Table 1 gives calculated values of volumes per atom for 10 crystals of space group Pm-3m. The calculations used r2SCAN and were run in VASP. The mean atomic mass is included for reference. It is obtained from the formula rather than computed.

```
crystal  mean atomic mass (u)  volume per atom (Å³)
Be                       9.01                  10.2
B                       10.81                   6.7
CaB6                    14.99                  10.1
Mg3SnO                  41.52                  16.3
As                      74.92                  19.8
CaPb3S4                 98.74                  26.0
Cd                     112.41                  25.7
I                      126.90                  41.0
Ir                     192.22                  16.7
Pb                     207.20                  33.2
```

I shows the largest volume per atom in the table, with 41.0 Å³. B lies at the other end, with 6.7 Å³. Where the volume per atom is larger, the mean atomic mass is usually higher as well. The trend does not hold for CaPb3S4 relative to Ir. The volume per atom is larger for CaPb3S4 (26.0 Å³) than for Ir (16.7 Å³). The mean atomic mass of CaPb3S4 (98.74 u) is nonetheless lower than that of Ir (192.22 u).